## Crystals of space group Cm and their volume per atom and bulk modulus

This covers 14 crystals of space group Cm. For each one the table gives volume per atom and bulk modulus, calculated with SevenNet-l3i5 in SevenNet.

| crystal | volume per atom (Å³) | bulk modulus (GPa) |
|---|---|---|
| Bi5SbAs6 | 30.02 | 26 |
| Na4SiGeS4O2 | 21.26 | 29 |
| GePb2C | 25.94 | 45 |
| AlGaIn3As5 | 27.19 | 54 |
| Ga2In2SbP3 | 25.67 | 56 |
| Mg2ZnCd3O6 | 14.51 | 104 |
| Ca2Ir2SO5 | 12.66 | 124 |
| ScInO3 | 13.06 | 133 |
| ScAlIn2N4 | 14.16 | 139 |
| Sc3InO6 | 12.73 | 143 |
| Al2GaInO6 | 11.18 | 154 |
| TaV3P4 | 14.27 | 181 |
| Co5NiRu | 11.14 | 207 |
| ZrHfTa4Nb6N12 | 11.03 | 310 |

ZrHfTa4Nb6N12 has the smallest volume per atom here, 11.03 Å³. At the other end is Bi5SbAs6, with 30.02 Å³. There is a rough inverse trend. A higher bulk modulus mostly comes with a smaller volume per atom. The trend breaks for TaV3P4 and Ca2Ir2SO5. Their bulk moduli are 181 GPa and 124 GPa, their volumes per atom 14.27 Å³ and 12.66 Å³. So TaV3P4 has the higher bulk modulus but a larger volume per atom.

Keep in mind that some of these crystals exist only on paper. The calculations do not tell us whether all of them can be made.